### Computed formation energy and mean nearest-neighbour distance, crystals of space group Cm

For 10 crystals of space group Cm, the table shows formation energy and mean nearest-neighbour distance. These are results of optB88-vdW calculations run in SIESTA 5.4.2. The column of mean atomic mass needs no calculation, only the formula.

```
crystal	formation energy (eV/atom)	mean atomic mass (u)	mean nearest-neighbour distance (Å)
GeBiSbSe4	-0.3389	102.75	2.82
ZrGePb2N4	-0.4899	79.29	2.05
Zr2HfMoN4	-1.5615	64.11	2.26
Zr2HfMoC4	-0.3749	63.12	2.27
LaScTa2O8	-3.5845	56.15	1.99
AlGa3AsP3	-0.4746	50.50	2.41
GeSn3O8	-1.4787	46.40	1.98
AsP3	0.0422	41.96	2.32
LaScNb2O8	-3.4561	41.47	1.98
Al4SbN3	-0.9260	33.96	2.00
```

The mean nearest-neighbour distance hardly differs between LaScTa2O8 and GeSn3O8, 1.99 Å and 1.98 Å. Their formation energy does: -3.5845 eV/atom and -1.4787 eV/atom. On the whole, the formation energy is higher where the mean nearest-neighbour distance is larger. Zr2HfMoN4 and Al4SbN3 are an exception. The mean nearest-neighbour distance of Zr2HfMoN4, 2.26 Å, exceeds that of Al4SbN3, 2.00 Å, yet the formation energy of Zr2HfMoN4 is lower: -1.5615 eV/atom against -0.9260 eV/atom. Some of these crystals exist only on paper. Calculations of this sort do not show whether they can all be made.